# Films with (010) faces, calculated work function and density of states near the Fermi level

This page collects calculated work function and density of states near the Fermi level for 9 films with (010) faces. The calculations were carried out in GPAW at the LDA level. Prior to these calculations, the structures were relaxed with r2SCAN.

| crystal | crystal structure | film | work function (eV) | DOS within 0.2 eV of the Fermi level (states/eV per atom) |
|---|---|---|---|---|
| YNiC2(010) | Amm2 | 4.5 Å | 4.339 | 0.721 |
| YWO4(010) | Cmmm | 13.8 Å | 4.381 | 0.527 |
| VWSi4(010) | Cmmm | 11.7 Å | 4.490 | 0.589 |
| TiCoSi4(010) | Amm2 | 6.9 Å | 4.752 | 0.425 |
| NiGe(010) | Pnma | 6.9 Å | 4.855 | 0.495 |
| IrGe(010) | Pnma | 7.1 Å | 4.966 | 0.515 |
| PdPtSi2(010) | P2_1/m | 7.1 Å | 5.043 | 0.361 |
| NiSi(010) | Pmmn | 16.4 Å | 5.103 | 0.303 |
| CrB4(010) | Pnnm | 8.2 Å | 6.135 | 0.338 |

Among the listed crystals, the density of states near the Fermi level is highest for YNiC2(010), at 0.721 states/eV per atom, and lowest for NiSi(010), at 0.303 states/eV per atom. A tendency can be seen for the work function to be smaller in crystals whose density of states near the Fermi level is higher. This does not hold for every pair. IrGe(010) has a higher density of states near the Fermi level than TiCoSi4(010) (0.515 states/eV per atom against 0.425 states/eV per atom), but a larger work function (4.966 eV against 4.752 eV).